Crystals of space group Pa-3 that contain arsenic compared by bulk modulus and lattice parameter a

The table lists the bulk modulus and lattice parameter a of 6 crystals of space group Pa-3 that contain arsenic, calculated with PBE in VASP.

```
crystal,bulk modulus (GPa),a (Å)
InAs,47.26,7.56
GaAs,58.16,7.05
AlAs,65.50,7.02
PdAs2,110.16,6.08
PtAs2,136.13,6.06
NiAs2,115.91,5.80
```

As a tendency, the bulk modulus is lower where the lattice parameter a is larger. PtAs2 breaks this tendency: its lattice parameter a is larger than that of NiAs2 (6.06 Å against 5.80 Å), yet its bulk modulus is higher (136.13 GPa against 115.91 GPa). The lattice parameter a ranges from 5.80 Å for NiAs2 to 7.56 Å for InAs. The lattice parameter a grows at every step along AlAs 7.02 Å, GaAs 7.05 Å, InAs 7.56 Å, where one element moves down its group.